**Results for crystals of three elements: mean nearest-neighbour distance, maximum zone-centre phonon frequency without LO shift and density**

The following table gives calculated values for 11 crystals of three elements: the mean nearest-neighbour distance, maximum zone-centre phonon frequency without LO shift and density, obtained with SevenNet-0 in SevenNet.

```
crystal   structure  mean nearest-neighbour distance (Å)  max. phonon at Γ, no LO shift (cm⁻¹)  density (g/cm³)
Pb3SeS2      I4/mmm                                3.002                                166.00              7.5
SiGe4Pb3       P3m1                                2.657                                336.28              7.0
TiMoSi        P-62m                                2.571                                396.33              6.3
Fe2NiCu        R-3m                                2.494                                262.75              8.6
Fe2NiCu2       Immm                                2.457                                222.07              8.6
Sc2SO2       I4/mmm                                2.267                                599.70              3.6
TaMoN2         Imm2                                2.222                                426.25             11.7
MgZnF4     I4_1/amd                                2.168                                438.66              4.3
La3AlO6         R-3                                2.117                                546.84              5.8
Mg2Cu3O5       Imm2                                1.974                                512.31              4.8
ZrWO5          Amm2                                1.937                                866.86              5.6
```

There is a general trend in the table. When the maximum zone-centre phonon frequency without LO shift is higher, the mean nearest-neighbour distance is in most cases smaller. Not every pair follows the tendency. SiGe4Pb3 has the higher maximum zone-centre phonon frequency without LO shift (336.28 cm⁻¹, compared with 222.07 cm⁻¹ for Fe2NiCu2), yet its mean nearest-neighbour distance is larger (2.657 Å, compared with 2.457 Å). Among the crystals, 4 contain oxygen. Their mean maximum zone-centre phonon frequency without LO shift is 631.43 cm⁻¹, while the other crystals have a mean of 321.19 cm⁻¹.